Calculated surface energy and mean nearest-neighbour distance of films with (11-20) faces

We calculated the surface energy and mean nearest-neighbour distance of 14 films with (11-20) faces using PET-OMAD-S as implemented in UPET 0.3.1. The table below collects the values.

```
crystal         crystal structure    film  surface energy (J/m²)  mean nearest-neighbour distance (Å)
SiGeC(11-20)                 P3m1   5.0 Å                   1.10                               1.8445
TiSiC2(11-20)                P3m1   6.5 Å                   1.98                               1.8695
TiBeB(11-20)                P-6m2   8.2 Å                   3.46                               2.0008
SnGeSiC(11-20)                R3m   3.7 Å                   1.01                               2.0021
ZrWC2(11-20)                P-6m2   6.1 Å                   2.66                               2.0950
Y2C(11-20)                   R-3m   5.4 Å                   1.23                               2.2854
MgCu3(11-20)                 R-3m   8.1 Å                   1.11                               2.4683
MoSi2(11-20)               P6_222   6.1 Å                   2.36                               2.5025
GeSnPCl(11-20)                R3m   7.8 Å                   0.38                               2.5107
MgSnSeS(11-20)                R3m   7.8 Å                   0.43                               2.5221
HfSi(11-20)             NiAs type   5.6 Å                   1.83                               2.6328
ZnCdTe2(11-20)               P3m1  11.0 Å                   0.22                               2.6503
TiAl4(11-20)                 R-3m   5.9 Å                   1.32                               2.7302
Ti(11-20)                     hcp   5.9 Å                   2.01                               2.7338
```

At one end of the range was Ti(11-20), with a mean nearest-neighbour distance of 2.7338 Å. At the other was SiGeC(11-20), with 1.8445 Å. In this table, the mean nearest-neighbour distance and the surface energy showed no clear relation to each other. MoSi2(11-20) and MgSnSeS(11-20) had nearly the same mean nearest-neighbour distance, 2.5025 Å and 2.5221 Å, but clearly different surface energies: 2.36 J/m² and 0.43 J/m².